We ran PBEsol calculations in Quantum ESPRESSO 7.5 for 7 films with (100) faces. The table shows the resulting work function and density of states near the Fermi level.

```
crystal	crystal structure	film	work function (eV)	DOS within 0.2 eV of the Fermi level (states/eV per atom)
V2SeO3(100)	–	9 Å, Se at the surface	5.095	0.42
Zr3Ta5Al2N5(100)	–	8 Å, Al at the surface	4.328	0.51
ZrTiSi2(100)	–	7 Å, Zr at the surface	3.616	0.53
ZrTi2Si6(100)	–	7 Å, Zr at the surface	3.636	0.65
RuMoGe2(100)	P2_1	14.7 Å	4.635	0.74
RhO2(100)	rutile	8.9 Å	6.346	0.87
Zr3Ga2(100)	P4/mbm	7.3 Å	3.790	1.42
```

- RhO2(100) has the largest work function here (6.346 eV). ZrTiSi2(100) has the smallest (3.616 eV).
- We see no clear pattern between work function and density of states near the Fermi level in this set.
- Averaged over the 4 crystals that contain zirconium, the work function is 3.843 eV. For the rest it is 5.359 eV.